Computed density and volume per atom for a set of crystals that contain sulfur

The following table reports calculated density and volume per atom for 8 crystals that contain sulfur, obtained with PBE+D3(BJ) in the unnamed code. Unlike the other columns, the mean atomic mass does not result from the calculations and is obtained from the formula alone.

| crystal | density (g/cm³) | mean atomic mass (u) | volume per atom (Å³) |
|---|---|---|---|
| HfVS4 (C2/m) | 5.21 | 59.61 | 19.016 |
| NbMo3S8 (P-6m2) | 5.01 | 53.10 | 17.614 |
| TaReTe2S2 (P-6m2) | 9.02 | 114.41 | 21.063 |
| Sn4Se3S5 (Cm) | 5.08 | 72.67 | 23.739 |
| In6Se5S (Cm) | 5.36 | 92.99 | 28.795 |
| GaIn2Te2S2 (Pm) | 5.19 | 88.38 | 28.271 |
| ReMoS4 (Pmmn) | 6.67 | 68.40 | 17.039 |
| Nb3WTe4S4 (R3m) | 7.04 | 91.77 | 21.637 |

For the majority of entries, a crystal whose mean atomic mass is higher than that of another also has a higher density. For Sn4Se3S5 and HfVS4 the trend is reversed: Sn4Se3S5 has the higher mean atomic mass of the two (72.67 u against 59.61 u), while its density is lower (5.08 g/cm³ against 5.21 g/cm³). Another deviation is found when GaIn2Te2S2 is compared with ReMoS4. The higher mean atomic mass belongs to GaIn2Te2S2 (88.38 u, compared with 68.40 u for ReMoS4), but the density of GaIn2Te2S2, 5.19 g/cm³, is lower than that of ReMoS4, 6.67 g/cm³. Although the atoms in GaIn2Te2S2 are heavier than those in ReMoS4, each occupies more space, 28.271 Å³ compared with 17.039 Å³. Density being mean atomic mass over volume per atom, this larger volume is what makes GaIn2Te2S2 the less dense crystal. With a density of 9.02 g/cm³, TaReTe2S2 stands at the upper end of the range, while NbMo3S8, at 5.01 g/cm³, marks the lower end.